Crystals that contain magnesium: calculated bulk modulus and elastic constant C13

Using Quantum ESPRESSO 7.5 at the PBE level, we calculated the bulk modulus and elastic constant C13 of 11 crystals that contain magnesium. The results are tabulated below. The mean atomic mass in the table is not a calculated result but follows directly from the chemical formula.

| crystal | structure | bulk modulus (GPa) | C13 (GPa) | mean atomic mass (u) |
|---|---|---|---|---|
| Mg3ZnO4 | P4/mmm | 153.53 | 103.73 | 25.3 |
| Mg4ZnO5 | I4/m | 155.13 | 102.41 | 24.3 |
| MgGeO3 | R-3 | 163.65 | 73.23 | 29.0 |
| MgZnCdO3 | P3m1 | 103.39 | 69.05 | 41.7 |
| MgGeN2 | P3m1 | 127.44 | 59.10 | 31.2 |
| MgZn2CdS4 | P3m1 | 61.49 | 40.65 | 49.5 |
| MgB2 | P6/mmm | 147.90 | 39.38 | 15.3 |
| MgZn2HgS4 | P3m1 | 59.41 | 39.08 | 60.5 |
| MgCdSeS | P3m1 | 48.58 | 33.47 | 61.9 |
| Mg3Te2Se | P3m1 | 36.79 | 24.24 | 67.8 |
| MgZn2CdTe4 | P3m1 | 38.40 | 23.50 | 97.2 |

In terms of bulk modulus, the extremes are MgGeO3 (163.65 GPa) and Mg3Te2Se (36.79 GPa). There is a broad tendency for a higher bulk modulus to go with a lower mean atomic mass. The tendency does not hold for MgGeO3 and MgB2. The bulk modulus is 163.65 GPa for MgGeO3 and 147.90 GPa for MgB2, while the mean atomic mass is 29.0 u and 15.3 u respectively, so the mean atomic mass of MgGeO3 is higher. The 4 crystals that contain oxygen have a mean bulk modulus of 143.93 GPa, compared with 74.29 GPa for the rest.